# Calculated volume per atom, density of states near the Fermi level and formation energy of crystals of space group Pmn2_1 that contain silicon

The table below lists the volume per atom, density of states near the Fermi level and formation energy of 6 crystals of space group Pmn2_1 that contain silicon, as calculated with r2SCAN in VASP. The mean atomic mass needs no calculation of this kind, since it follows from the formula alone.

\begin{tabular}{lrrrr}
\hline
crystal & volume per atom (Å³) & DOS within 0.2 eV of the Fermi level (states/eV per atom) & formation energy (eV/atom) & mean atomic mass (u) \\
\hline
CoNiSi2 & 11.672 & 0.294 & -0.4630 & 43.4 \\
ZrNiSi2 & 14.231 & 0.275 & -0.6438 & 51.5 \\
TaNiSi2 & 13.087 & 0.401 & -0.3073 & 74.0 \\
NiIrSi2 & 13.278 & 0.156 & -0.6400 & 76.8 \\
PdIrSi2 & 14.505 & 0.156 & -0.6664 & 88.7 \\
PtIrSi2 & 14.629 & 0.120 & -0.7763 & 110.9 \\
\hline
\end{tabular}

On the whole, the formation energy is lower where the volume per atom is larger, though the tendency is not without exceptions. Not every pair fits, however. For TaNiSi2 and CoNiSi2 the volume per atom is 13.087 Å³ and 11.672 Å³, and the formation energy is -0.3073 eV/atom and -0.4630 eV/atom, so the larger volume per atom here goes with the higher formation energy. No crystal in the table exceeds PtIrSi2 in volume per atom, which reaches 14.629 Å³ there, and none falls below CoNiSi2, at 11.672 Å³. In the series NiIrSi2 13.278 Å³, PdIrSi2 14.505 Å³, PtIrSi2 14.629 Å³, only one element changes, moving down its group, and the volume per atom rises at each step. If we separate the 3 crystals that contain iridium from the rest, we find a mean volume per atom of 14.137 Å³ for them and of 12.997 Å³ for the others.